# A worked example: surface energy and mean nearest-neighbour distance in films with (11-20) faces

Each row of the table is one of 10 films with (11-20) faces, and the columns give the surface energy and mean nearest-neighbour distance. These values were obtained by calculation with PET-MAD-S 1.6 in UPET.

```
crystal             crystal structure    film  surface energy (J/m²)  mean nearest-neighbour distance (Å)
Al3Ga2Sb4As(11-20)                R3m   6.5 Å                  0.646                               2.5817
MgZnO2(11-20)                    P3m1   9.9 Å                  1.348                               1.9244
SiPbC2(11-20)                     R3m   8.5 Å                  1.114                               1.9463
AlGaAu(11-20)                    R-3m   6.4 Å                  1.075                               2.5939
Pb2PF(11-20)                     R-3m   8.3 Å                  0.339                               2.4986
WN(11-20)                     WC type   8.5 Å                  1.881                               2.1195
Bi(11-20)                        R-3m  13.7 Å                  0.401                               3.0270
Sr2ClF3(11-20)                    R3m   6.3 Å                  0.582                               2.4314
Al3GaO6(11-20)                    R-3   9.7 Å                  1.777                               1.7980
PtSb2(11-20)                    P-3m1   5.9 Å                  0.925                               2.6387
```

A crystal with a larger mean nearest-neighbour distance will, more often than not, have a lower surface energy. AlGaAu(11-20) and Sr2ClF3(11-20) run against this tendency. AlGaAu(11-20) has the larger mean nearest-neighbour distance of the two (2.5939 Å and 2.4314 Å), while its surface energy is higher (1.075 J/m² and 0.582 J/m²).